This memo covers 11 films with (11-20) faces. Their surface energy and band gap were calculated with Quantum ESPRESSO using PBEsol, and the results are tabulated below.

```
crystal           crystal structure   film  surface energy (J/m²)  band gap (eV)
CdS(11-20)                 wurtzite  6.2 Å                    0.4          2.011
Mg2SeS(11-20)                  R-3m  7.5 Å                    0.8          1.516
Pb2SeS(11-20)                  R-3m  8.5 Å                    0.4          1.139
Ga2CuAgO4(11-20)              P-6m2  7.5 Å                    1.1          0.395
Ag3Pd(11-20)                  P-6m2  5.6 Å                    1.4          0.000
Ti(11-20)                    P6/mmm  4.5 Å                    2.1          0.000
GePb(11-20)                    P3m1  7.8 Å                    0.4          0.000
Al3Ni(11-20)                   R-3m  5.6 Å                    1.4          0.000
ZrMoN2(11-20)                 P-6m2  5.9 Å                    2.4          0.000
Zr3Hf(11-20)                  P-6m2  9.5 Å                    1.9          0.000
ZnCu(11-20)                    R-3m  7.9 Å                    1.5          0.000
```

Crystals whose band gap is larger mostly show a lower surface energy. Compare Ga2CuAgO4(11-20) with GePb(11-20): band gap 0.395 eV against 0.000 eV, surface energy 1.1 J/m² against 0.4 J/m². Here the larger band gap comes with a higher surface energy, contrary to the tendency. Splitting the table, the 3 crystals that contain sulfur give a mean surface energy of 0.5 J/m² and the others 1.5 J/m².